The distance to the site's neighbours, maximum gap near the Fermi level and change in volume per atom given here for 11 point defects in crystals that contain cadmium were obtained by calculation, using r2SCAN+D4 as implemented in the unnamed code.

| crystal | crystal structure | defect | mean distance to neighbours (Å) | max. gap near the Fermi level (eV) | change in volume (%) |
|---|---|---|---|---|---|
| MgZnCd2S4 | Pm | 6.25% Cl | 2.66 | 2.2 | 1.697 |
| CdCN2 | R-3m | 12.5% Ga | 2.15 | 2.1 | −2.767 |
| CdHClO | P6_3mc | P-doped, cell of 32 atoms | 1.39 | 1.8 | 5.687 |
| Zn3CdTe4 | Pm | 8.33% Al | 2.66 | 1.5 | 1.216 |
| CdP2 | Pna2_1 | Al-doped, cell of 24 atoms | 2.41 | 1.4 | −1.756 |
| Zn3Cd2Se4S | R3m | In-doped, cell of 40 atoms | 2.60 | 1.1 | 0.956 |
| CdHgS2 | R3m | Li-doped, cell of 28 atoms | 2.41 | 0.9 | −2.111 |
| ZnCdSi2P4 | I-4 | Sb-doped, cell of 40 atoms | 2.67 | 0.6 | 2.053 |
| Cd2TeSe | R3m | Sb-doped, −1.2% biaxial strain in the (0001) plane, cell of 28 atoms | 2.74 | 0.5 | 0.379 |
| Zn5CdTe3Se3 | P3m1 | Br-doped, cell of 36 atoms | 2.74 | 0.4 | 2.204 |
| CdCuAgSiTe4 | I-4 | Ga-doped, cell of 40 atoms | 2.76 | 0.3 | −0.151 |

MgZnCd2S4 with 6.25% Cl has the largest maximum gap near the Fermi level in this set, 2.2 eV, while Ga-doped CdCuAgSiTe4 has the smallest, 0.3 eV. The distance to the site's neighbours and the maximum gap near the Fermi level tend to run in opposite directions here: a larger distance to the site's neighbours usually comes with a smaller maximum gap near the Fermi level. MgZnCd2S4 with 6.25% Cl and Al-doped CdP2 go against this tendency. The distance to the site's neighbours of MgZnCd2S4 with 6.25% Cl (2.66 Å) is larger than that of Al-doped CdP2 (2.41 Å), yet its maximum gap near the Fermi level (2.2 eV) is larger than the maximum gap near the Fermi level of Al-doped CdP2 (1.4 eV). Among the crystals, 4 contain tellurium. Their mean maximum gap near the Fermi level is 0.7 eV, compared with 1.4 eV for the others. Although Zn3CdTe4 with 8.33% Al and Sb-doped ZnCdSi2P4 are almost equal in distance to the site's neighbours (2.66 Å against 2.67 Å), the maximum gap near the Fermi level of Zn3CdTe4 with 8.33% Al is 1.5 eV and that of Sb-doped ZnCdSi2P4 is 0.6 eV.